Crystals of space group I4/mmm: calculated bulk modulus and density

In the following table you will find 16 crystals of space group I4/mmm together with their bulk modulus and density. All of these numbers were calculated with PBEsol in VASP.

| crystal | bulk modulus (GPa) | density (g/cm³) |
|---|---|---|
| Rb | 3.0 | 1.65 |
| Na3P | 29.0 | 2.01 |
| TiAl3 | 111.6 | 3.43 |
| CsRbIBr | 14.5 | 4.41 |
| NaGa2 | 37.1 | 4.61 |
| Sc2SeO2 | 105.7 | 4.61 |
| W2S5O | 117.4 | 4.98 |
| YSc2GaN4 | 194.9 | 5.40 |
| NiPd2Si6 | 145.6 | 5.45 |
| BaSrBi | 22.6 | 6.02 |
| Mg3Pb2As2O2 | 69.2 | 6.76 |
| AlCu2 | 144.7 | 6.95 |
| LaRu2Si2 | 137.3 | 7.60 |
| NbNi3 | 233.5 | 9.38 |
| ZrPd2 | 170.8 | 10.05 |
| TaNi3 | 245.1 | 12.46 |

Of all the crystals here, TaNi3 has the highest density (12.46 g/cm³), while Rb has the lowest (1.65 g/cm³). Crystals with a higher density mostly have a higher bulk modulus as well. The tendency does not hold for BaSrBi and TiAl3. The density of BaSrBi is 6.02 g/cm³ and that of TiAl3 is 3.43 g/cm³, but the bulk modulus of BaSrBi, 22.6 GPa, is lower than the 111.6 GPa of TiAl3. Comparing LaRu2Si2 with YSc2GaN4 gives another exception. With 7.60 g/cm³ against 5.40 g/cm³, the density of LaRu2Si2 is higher, whereas its bulk modulus is lower: 137.3 GPa against 194.9 GPa. The 3 crystals that contain nickel have a mean density of 9.10 g/cm³, the others one of 5.27 g/cm³.

Whether all of these crystals can be made is not something these calculations reveal, and some exist only on paper.